Point defects in crystals that contain sulfur compared by distance to the site's neighbours, change in volume per atom and density of states near the Fermi level

Using VASP 6.6.1 at the r2SCAN+D3(BJ) level, we computed the distance to the site's neighbours, change in volume per atom and density of states near the Fermi level of 10 point defects in crystals that contain sulfur. The table collects these results.

```
crystal    crystal structure                      defect  mean distance to neighbours (Å)  change in volume (%)  DOS within 0.4 eV of the Fermi level (states/eV per atom)
ReMo3S8                 Pmm2                    12.5% As                            2.550                   1.2                                                      0.013
Sb2Te2S                 C2/m                    12.5% Bi                            2.986                  −2.4                                                      0.141
Pt3Se5S                   R3                       5% Bi                            2.718                   0.0                                                      0.173
ZrPtSe2S2               P3m1  Cl-doped, cell of 24 atoms                            2.675                   0.2                                                      0.198
VS2                 P6_3/mmc  Ta-doped, cell of 24 atoms                            2.424                   2.1                                                      0.227
HfWS4                  P-6m2                       25% P                            2.705                  −1.8                                                      0.237
Ta2WMoS8                Pmm2                    6.25% Cl                            2.509                  −0.2                                                      0.307
NbMo3S8                 Pmm2  Bi-doped, cell of 24 atoms                            2.630                   5.6                                                      0.350
TaWTeS3                 P3m1   V-doped, cell of 24 atoms                            2.394                  −1.3                                                      0.398
NbS2                P6_3/mmc                       25% P                            2.348                  −1.3                                                      0.480
```

- In most cases, the crystal with the larger distance to the site's neighbours has the lower density of states near the Fermi level.
- The tendency does not hold for HfWS4 with 25% P and ReMo3S8 with 12.5% As. The distance to the site's neighbours of HfWS4 with 25% P is larger, 2.705 Å against 2.550 Å, but its density of states near the Fermi level, 0.237 states/eV per atom, is higher than that of ReMo3S8 with 12.5% As, 0.013 states/eV per atom.
- The distance to the site's neighbours ranges from 2.348 Å for NbS2 with 25% P to 2.986 Å for Sb2Te2S with 12.5% Bi.